Calculated Young's modulus, mean nearest-neighbour distance and Debye temperature of crystals that contain lead

PBE+D3(BJ) calculations in CP2K give the Young's modulus, mean nearest-neighbour distance and Debye temperature shown below for 11 crystals that contain lead. Mean atomic masses come directly from the formulas, not from the calculations.

| crystal | Young's modulus (GPa) | mean nearest-neighbour distance (Å) | elastic Debye temperature (K) | mean atomic mass (u) |
|---|---|---|---|---|
| BaSrPb6 (Fm-3m) | 56.5 | 3.58 | 161 | 184 |
| CsPbI3 (cubic perovskite) | 21.0 | 3.43 | 118 | 144 |
| Ba3PbO (Pm-3m) | 65.4 | 2.99 | 212 | 127 |
| GePb4C3 (P-43m) | 88.6 | 2.42 | 236 | 117 |
| CsPbBr3 (cubic perovskite) | 24.1 | 3.21 | 136 | 116 |
| LiPb (CsCl type) | 36.1 | 3.04 | 154 | 107 |
| Ge3Pb (P3m1) | 64.2 | 2.56 | 220 | 106 |
| Sr3PbO (Pm-3m) | 85.0 | 2.81 | 271 | 97 |
| CsPbCl3 (cubic perovskite) | 27.4 | 3.07 | 162 | 89 |
| CsPbF3 (cubic perovskite) | 46.7 | 2.65 | 207 | 79 |
| Ca3PbO (Pm-3m) | 110.8 | 2.62 | 356 | 69 |

With 356 K, Ca3PbO tops the table in Debye temperature. At the bottom is CsPbI3, with 118 K. Broadly, a crystal with a higher Young's modulus also has a higher Debye temperature. Compared with CsPbCl3, BaSrPb6 has a higher Young's modulus (56.5 GPa, 27.4 GPa) and still a lower Debye temperature (161 K, 162 K). In the series CsPbF3 207 K, CsPbCl3 162 K, CsPbBr3 136 K, CsPbI3 118 K, the Debye temperature decreases with each step down the group.